Maximum shift of a host atom, defect formation energy and outward shift of the neighbours across point defects in crystals that contain selenium, calculated values

The maximum shift of a host atom, defect formation energy and outward shift of the neighbours of 13 point defects in crystals that contain selenium are tabulated below. I obtained them from calculations with PBE+D3(BJ), carried out in the unnamed plane-wave code.

| crystal | crystal structure | defect | max. shift of a host atom (Å) | defect formation energy (eV) | mean outward shift of neighbours (Å) |
|---|---|---|---|---|---|
| Sn2SeS3 | Cm | S vacancy (site 2 of 3), +0.75% biaxial strain in the (100) plane, cell of 35 atoms | 0.585 | 2.1 | 0.053 |
| W2Mo2Te7Se | Pm | Te-on-W antisite (next to 2 Mo and 6 Te), cell of 24 atoms | 0.573 | 2.1 | 0.215 |
| Nb2SeS3 | P3m1 | S vacancy (site 4 of 6), cell of 35 atoms | 0.559 | 2.6 | 0.202 |
| Ga2TeSe | P-6m2 | Se vacancy, cell of 31 atoms | 0.475 | 3.1 | -0.108 |
| Pt2SnSe6 | R-3 | Pt-on-Se antisite, cell of 36 atoms | 0.256 | 1.0 | -0.125 |
| NbWSe2S2 | P3m1 | Se-on-W antisite, cell of 24 atoms | 0.177 | 4.8 | 0.103 |
| Se | P3_121 | Se vacancy, cell of 26 atoms | 0.151 | 1.3 | -0.117 |
| Pt3Se4S2 | P-3m1 | Pt-on-Se antisite (site 2 of 2), cell of 36 atoms | 0.146 | 1.0 | -0.040 |
| Zr2Hf3Se10 | P-3m1 | Hf vacancy (site 1 of 2), cell of 44 atoms | 0.144 | 7.2 | -0.106 |
| ZrSnSe4 | C2/m | Sn-on-Zr antisite, cell of 36 atoms | 0.114 | 2.8 | 0.028 |
| VMo3SeS7 | Cm | Se-on-S antisite (site 3 of 7), cell of 24 atoms | 0.052 | 0.5 | 0.051 |
| WSe2 | P6_3/mmc | W vacancy, cell of 23 atoms | 0.051 | 3.2 | -0.037 |
| Mo4Te3Se4S | P3m1 | Se-on-S antisite, cell of 48 atoms | 0.039 | 0.4 | 0.038 |

The Hf vacancy in Zr2Hf3Se10 has the highest defect formation energy in the table, at 7.2 eV, and the Se-on-S antisite in Mo4Te3Se4S the lowest defect formation energy, at 0.4 eV. Within this table, the defect formation energy does not follow the maximum shift of a host atom in either direction. Averaged over the 3 crystals that contain molybdenum, the defect formation energy is 1.0 eV, against 2.9 eV for the rest. The defect energies apply to neutral defects and to atoms exchanged with the pure elements.